We compute the volume per atom and density of 6 crystals with the cubic Laves structure with r2SCAN, using the unnamed plane-wave code, and collect the results in the table below. Unlike the other columns, the mean atomic mass is not a calculated result. It follows from the formula alone.

| crystal | volume per atom (Å³) | density (g/cm³) | mean atomic mass (u) |
|---|---|---|---|
| Ti2Co | 15.1 | 5.67 | 52 |
| ZnIr2 | 15.9 | 15.71 | 150 |
| Tl2Br | 32.8 | 8.25 | 163 |
| WSi2 | 12.9 | 10.33 | 80 |
| TlW2 | 18.8 | 16.82 | 191 |
| GaSi2 | 16.1 | 4.33 | 42 |

TlW2 has the highest density in the table (16.82 g/cm³), and GaSi2 has the lowest density (4.33 g/cm³). A higher mean atomic mass mostly goes with a higher density in this set. Compared with ZnIr2, Tl2Br has a higher mean atomic mass (163 u against 150 u), yet a lower density (8.25 g/cm³ against 15.71 g/cm³), contrary to the trend. A larger volume per atom explains why Tl2Br is less dense than ZnIr2 even with heavier atoms. Its 32.8 Å³ per atom exceeds the 15.9 Å³ of ZnIr2, and density depends on mean atomic mass divided by volume per atom.